Table of ionisation energy, minimum direct gap and electron affinity for films with (110) faces

Below you find the ionisation energy, minimum direct gap and electron affinity of 11 films with (110) faces. None of these values were measured. They were calculated with PBE0@PBE in GPAW. All structures had been relaxed in advance. That relaxation used PBEsol, a different method.

```
crystal       crystal structure    film  ionisation energy (eV)  minimum direct gap (eV)  electron affinity (eV)
GaAgSe2(110)              I-42d   6.3 Å                    6.81                    2.941                   3.882
BN(110)             zinc blende   7.6 Å                    7.88                    5.363                   3.248
MgWO4(110)             I4_1/amd   4.8 Å                    8.97                    5.965                   3.002
Si2N2O(110)              Cmc2_1   9.4 Å                    8.09                    6.136                   2.172
CdS(110)            zinc blende  12.5 Å                    7.02                    3.149                   3.871
CaSO4(110)                F-43m   6.0 Å                    9.17                    7.638                   1.536
CdTe(110)           zinc blende  11.5 Å                    6.05                    2.728                   3.318
SiTe2(110)                I-42d   6.7 Å                    5.85                    2.352                   3.589
In2TeS(110)              Pmn2_1   7.8 Å                    6.10                    1.919                   4.179
RbBr(110)             rock salt   4.8 Å                    7.01                    5.921                   1.085
MgCdSe2(110)              I-42d  10.6 Å                    6.97                    3.523                   3.451
```

Let us start with the minimum direct gap. CaSO4(110) has the largest minimum direct gap in the table, at 7.638 eV. In2TeS(110) has the smallest, at 1.919 eV. Now compare the ionisation energy with the minimum direct gap. Crystals with a higher ionisation energy mostly have a larger minimum direct gap as well. This is a tendency, not a strict rule. The trend has exceptions, and BN(110) and RbBr(110) are one example. BN(110) has a higher ionisation energy than RbBr(110) (7.88 eV versus 7.01 eV). Still, the minimum direct gap of BN(110) is smaller (5.363 eV versus 5.921 eV).